Mean nearest-neighbour distance, longitudinal speed of sound, Poisson's ratio and elastic constant C11 of crystals with the rock-salt structure that contain oxygen

Using MACE with MACE-MPA-0, we computed the mean nearest-neighbour distance, longitudinal speed of sound, Poisson's ratio and elastic constant C11 of 12 crystals with the rock-salt structure that contain oxygen. The results are listed in the table.

| crystal | mean nearest-neighbour distance (Å) | longitudinal speed of sound (km/s) | Poisson's ratio | C11 (GPa) |
|---|---|---|---|---|
| MgO | 2.13 | 9.30 | 0.193 | 265.5 |
| CaO | 2.42 | 7.93 | 0.213 | 202.1 |
| TiO | 2.13 | 7.54 | 0.353 | 351.2 |
| GeO | 2.39 | 6.56 | 0.403 | 275.5 |
| ZnO | 2.17 | 6.40 | 0.337 | 241.7 |
| SrO | 2.60 | 5.74 | 0.231 | 167.4 |
| CeO | 2.49 | 5.74 | 0.332 | 309.8 |
| LaO | 2.55 | 5.67 | 0.325 | 269.3 |
| CdO | 2.39 | 4.78 | 0.346 | 179.0 |
| EuO | 2.54 | 4.61 | 0.239 | 184.7 |
| BaO | 2.80 | 4.33 | 0.273 | 113.8 |
| PbO | 2.64 | 3.68 | 0.344 | 151.1 |

I found that a higher longitudinal speed of sound usually went together with a smaller mean nearest-neighbour distance. CaO and ZnO went against this. With 7.93 km/s, CaO had a higher longitudinal speed of sound than ZnO, which had 6.40 km/s. Even so, the mean nearest-neighbour distance of CaO, 2.42 Å, was larger than that of ZnO, 2.17 Å. A second departure from the tendency appeared for SrO against CdO. The higher longitudinal speed of sound belonged to SrO (5.74 km/s, compared with 4.78 km/s for CdO), but the mean nearest-neighbour distance we calculated for SrO (2.60 Å) is larger than that for CdO (2.39 Å).